Values of maximum gap near the Fermi level and outward shift of the neighbours for point defects in crystals that contain tin

The table lists the maximum gap near the Fermi level and outward shift of the neighbours of 16 point defects in crystals that contain tin, calculated with PBEsol in VASP.

| crystal | crystal structure | defect | max. gap near the Fermi level (eV) | mean outward shift of neighbours (Å) |
|---|---|---|---|---|
| SnSiO4 | Cmmm | Si vacancy, +2% biaxial strain in the (001) plane, cell of 23 atoms | 2.0 | 0.221 |
| SiGe2SnO8 | Cmm2 | Sn-on-Ge antisite (site 2 of 2), cell of 24 atoms | 2.0 | 0.104 |
| TiPtSn | half-Heusler | Pt-on-Ti antisite, cell of 24 atoms | 0.3 | 0.049 |
| Cu2ZnSnS4 | I-42m | Zn-on-Cu antisite, cell of 32 atoms | 0.2 | 0.048 |
| SnSeS | Imma | Se-on-S antisite, cell of 24 atoms | 0.2 | 0.017 |
| Mg2SiSnO6 | R3 | Mg-on-Sn antisite, cell of 40 atoms | 3.5 | 0.011 |
| ZnCdSn2O6 | R3 | Sn-on-Cd antisite, cell of 40 atoms | 0.8 | -0.007 |
| ZrHfSn2O8 | Pm | O vacancy (next to 2 Sn and 1 Zr), cell of 23 atoms | 1.3 | -0.037 |
| Si2GeSnO8 | Pm | O vacancy (site 7 of 8), cell of 47 atoms | 2.7 | -0.047 |
| Si4SnC5 | Cm | C vacancy (site 3 of 5), cell of 29 atoms | 0.9 | -0.048 |
| Si2Ge3SnN8 | Pm | N vacancy (site 7 of 8), cell of 27 atoms | 0.8 | -0.068 |
| GeSn4Te4Se | R3m | Ge-on-Sn antisite (site 4 of 4), cell of 30 atoms | 0.2 | -0.098 |
| Hf2GeSnO8 | Cmmm | Ge-on-Hf antisite, cell of 24 atoms | 1.7 | -0.103 |
| SiGeSn2O8 | C2/m | Ge-on-Sn antisite, cell of 36 atoms | 1.2 | -0.114 |
| Ba2ZrSnO6 | I4/m | Zr-on-Ba antisite, cell of 30 atoms | 1.6 | -0.135 |
| TiSnPb2O6 | Amm2 | O vacancy (site 4 of 5), cell of 29 atoms | 1.6 | -0.309 |

Within the table, the 10 crystals that contain oxygen show a mean maximum gap near the Fermi level of 1.8 eV, compared with 0.4 eV for those that do not. The data show no systematic dependence of maximum gap near the Fermi level on outward shift of the neighbours.